For 9 point defects in crystals that contain tellurium I computed the distance to the site's neighbours and maximum gap near the Fermi level with PBE. The calculations were carried out in SIESTA 5.4.2, and the table summarizes the results.

| crystal | crystal structure | defect | mean distance to neighbours (Å) | max. gap near the Fermi level (eV) |
|---|---|---|---|---|
| Li2Te | antifluorite | 6.25% As | 2.660 | 2.7 |
| K2Te | Immm | Bi-doped, +1% biaxial strain in the (110) plane, cell of 24 atoms | 3.652 | 1.2 |
| Na2Te | Pnma | As-doped, cell of 24 atoms | 3.184 | 1.2 |
| ZnTe | I-4m2 | 6.25% Cl, +1.2% biaxial strain in the (001) plane | 2.655 | 1.0 |
| Zn5TeSe4 | I-4m2 | 10% Sb | 2.958 | 0.6 |
| SnSb2Te4 | – | 6.25% P, sheet | 2.971 | 0.6 |
| Cd5TeSe2S2 | I-4m2 | 10% Ga | 2.704 | 0.4 |
| Na2Ag2TeSe | P4mm | Br-doped, cell of 24 atoms | 3.239 | 0.3 |
| HgTe | P3_121 | Se-doped, cell of 24 atoms | 2.853 | 0.3 |

In this table I find no clear relation between the distance to the site's neighbours and the maximum gap near the Fermi level. I find a clear difference in maximum gap near the Fermi level between Li2Te with 6.25% As and ZnTe with 6.25% Cl, 2.7 eV against 1.0 eV, even though their distances to the site's neighbours are close at 2.660 Å and 2.655 Å. The 3 crystals that contain selenium have a mean maximum gap near the Fermi level of 0.4 eV, compared with 1.2 eV for the remaining ones.